Estimated Vickers hardness and maximum zone-centre phonon frequency without LO shift of crystals that contain nitrogen

Calculated data: estimated Vickers hardness and maximum zone-centre phonon frequency without LO shift of 6 crystals that contain nitrogen. Method: PBEsol. Program: unnamed code.

| crystal | structure | estimated Vickers hardness (GPa) | max. phonon at Γ, no LO shift (cm⁻¹) |
|---|---|---|---|
| In3AsN2 | I-4m2 | 4 | 476.30 |
| Al3AsN2 | I-4m2 | 8 | 606.37 |
| Ga2In5N7 | R3m | 9 | 659.13 |
| Al4PN3 | P3m1 | 11 | 750.01 |
| Si2GeSn3N8 | Cm | 18 | 862.04 |
| Si3Ge2SnN8 | Cc | 14 | 1003.86 |

For estimated Vickers hardness, the top value is 18 GPa, for Si2GeSn3N8. The bottom value is 4 GPa, for In3AsN2. The estimated Vickers hardness follows the maximum zone-centre phonon frequency without LO shift in most cases. A higher maximum zone-centre phonon frequency without LO shift tends to mean a higher estimated Vickers hardness. An example that breaks the trend is Si3Ge2SnN8, whose maximum zone-centre phonon frequency without LO shift of 1003.86 cm⁻¹ is higher than the 862.04 cm⁻¹ of Si2GeSn3N8, but whose estimated Vickers hardness of 14 GPa is lower than the 18 GPa of Si2GeSn3N8.